Overview of single layers with calculated minimum direct gap and electron affinity

The table lists the minimum direct gap and electron affinity of 11 single layers, calculated with PBE in CP2K. Before these calculations, we relax all crystal structures with r2SCAN+D3(BJ).

```
crystal,minimum direct gap (eV),electron affinity (eV)
LiHO,4.3,0.8
Hf3Se5S,1.0,5.0
Zr2HfSe6,1.2,5.1
HfSeS,1.1,5.1
WMoSe2S2,1.6,3.9
Hf2TiS6,0.7,5.7
WMoS4,1.8,4.1
HfSn3S8,1.3,6.1
CdMoTeO6,3.4,4.6
HfTiS4,0.6,5.7
W2MoS6,1.7,4.0
```

The largest electron affinity belongs to HfSn3S8 (6.1 eV), the smallest to LiHO (0.8 eV). The table shows a tendency for the electron affinity to decrease as the minimum direct gap increases.

The tendency does not hold between HfSn3S8 and Hf3Se5S: the minimum direct gap is 1.3 eV for HfSn3S8 and 1.0 eV for Hf3Se5S, but the electron affinity is 6.1 eV for HfSn3S8 and 5.0 eV for Hf3Se5S, so HfSn3S8 has the larger electron affinity. For the 6 crystals that contain hafnium, the mean electron affinity comes to 5.5 eV. The remaining crystals average 3.5 eV.